For 8 point defects in crystals that contain zinc I calculated the maximum gap near the Fermi level and change in volume per atom with PBEsol, running the calculations in Quantum ESPRESSO. The table lists the results.

```
crystal,crystal structure,defect,max. gap near the Fermi level (eV),change in volume (%)
ZnSiN2,R3m,"7.14% C, −1.2% biaxial strain in the (0001) plane",0.42,0.65
ZnCdSe2,P-4m2,"Mg-doped, cell of 32 atoms",0.79,0.89
Mn3Zn2O8,P6_3mc,"Al-doped, cell of 26 atoms",0.51,-2.60
Zn3SeS2,R3m,25% Cl,0.38,5.47
Mg2ZnO3,I4/mmm,"25% Li, +1.6% biaxial strain in the (001) plane",2.95,-1.98
MgZnO2,Pmn2_1,"12.5% Al, +2% biaxial strain in the (001) plane",1.66,0.53
MgZn2Te3,P3m1,8.33% P,1.35,-3.18
MgZnCd2O4,Pm,"In-doped, cell of 32 atoms",0.23,2.11
```

In this table Mg2ZnO3 with 25% Li reaches the largest maximum gap near the Fermi level, 2.95 eV, while In-doped MgZnCd2O4 has the smallest maximum gap near the Fermi level, 0.23 eV. As a rule, the change in volume per atom is smaller where the maximum gap near the Fermi level is larger, though not in every case. This does not hold for Mg2ZnO3 with 25% Li and MgZn2Te3 with 8.33% P: Mg2ZnO3 with 25% Li has the larger maximum gap near the Fermi level of the two, 2.95 eV against 1.35 eV, and still the larger change in volume per atom, -1.98 % against -3.18 %. I split the table into the 4 crystals that contain magnesium and the others. The mean maximum gap near the Fermi level is 1.55 eV for the first group and 0.53 eV for the second.